**Defect formation energy, outward shift of the neighbours and maximum shift of a host atom of point defects in crystals that contain gold from calculation**

Here you find 13 point defects in crystals that contain gold with their defect formation energy, outward shift of the neighbours and maximum shift of a host atom, each calculated with PET-MAD-S 1.6 in UPET 0.3.1.

```
crystal     crystal structure                                                defect  defect formation energy (eV)  mean outward shift of neighbours (Å)  max. shift of a host atom (Å)
Li2AgAuO2                Fmmm                          Au vacancy, cell of 35 atoms                         0.752                                   0.1                            0.2
CuAuSn                 I4/mmm                   Au-on-Cu antisite, cell of 30 atoms                         0.146                                   0.1                            0.1
Cu3Au              Cu3Au type                   Au-on-Cu antisite, cell of 32 atoms                         0.280                                   0.1                            0.1
Ag6AuPd                P4/mmm                   Au-on-Pd antisite, cell of 32 atoms                         0.079                                   0.0                            0.0
BaCaAu2Sb2              P-3m1                          Ca vacancy, cell of 23 atoms                         3.621                                   0.0                            0.1
AuPd2                    Immm                   Pd-on-Au antisite, cell of 27 atoms                         0.317                                   0.0                            0.0
Ag2AuIr                  Pmm2                          Ir vacancy, cell of 31 atoms                         0.059                                   0.0                            0.1
Au3Pt5                 I4/mmm  Pt vacancy (next to 4 Au and 8 Pt), cell of 31 atoms                         1.404                                   0.0                            0.1
Ag3Au                   P-6m2                          Au vacancy, cell of 35 atoms                         0.726                                  -0.1                            0.1
Au5Sn                     R32  Au vacancy (next to 9 Au and 3 Sn), cell of 23 atoms                         0.202                                  -0.1                            0.1
Ag3Au3Sn2               P-6m2     Ag-on-Sn antisite (site 2 of 2), cell of 24 atoms                        -0.118                                  -0.1                            0.4
Al3CoAu                  P3m1           Al vacancy (11-fold site), cell of 29 atoms                         2.159                                  -0.1                            0.3
YAuPb            half-Heusler                    Y-on-Pb antisite, cell of 24 atoms                         1.099                                  -0.1                            0.1
```

The defect formation energy ranges from -0.118 eV for the Ag-on-Sn antisite in Ag3Au3Sn2 up to 3.621 eV for the Ca vacancy in BaCaAu2Sb2. This set of crystals shows no clear link between defect formation energy and maximum shift of a host atom. The mean defect formation energy is 0.077 eV for the 3 crystals that contain tin and 1.050 eV for the rest. We treat the defects as neutral and take the pure elements as the source and sink for added or removed atoms.